Here we compare 12 crystals of four elements. For each one the table gives the mean nearest-neighbour distance, longitudinal speed of sound, Debye temperature and band gap. The values come from r2SCAN calculations in the unnamed plane-wave code.

```
crystal,structure,mean nearest-neighbour distance (Å),longitudinal speed of sound (km/s),elastic Debye temperature (K),band gap (eV)
TaNbW2Si8,P-1,2.6334,7.182,616.26,0.0
Al3NiPtRh,P4mm,2.5448,5.614,391.04,0.0
GeSn2Te2Se2,C2/m,2.8770,3.374,183.08,0.0
LiCoIrSi,R-3m,2.3645,6.015,514.06,0.0
GaCdBiTe,R3m,2.7425,3.217,177.76,0.0
Ti2VCN2,I4/mmm,2.0781,10.149,952.42,0.0
In4SbAsP2,Cm,2.6043,4.279,254.25,0.0
Ga6Sb3AsP2,Pmm2,2.5010,4.856,323.38,0.5
MgZn2CdO4,Amm2,1.9861,5.511,334.32,1.2
MgCd5SeS5,P31m,2.5164,4.253,222.44,1.8
MgIn4CdO8,F-43m,2.1325,5.853,410.76,2.0
KLaSn2O6,Pmm2,2.1831,6.814,539.64,2.3
```

The order by longitudinal speed of sound and the order by Debye temperature match without exception.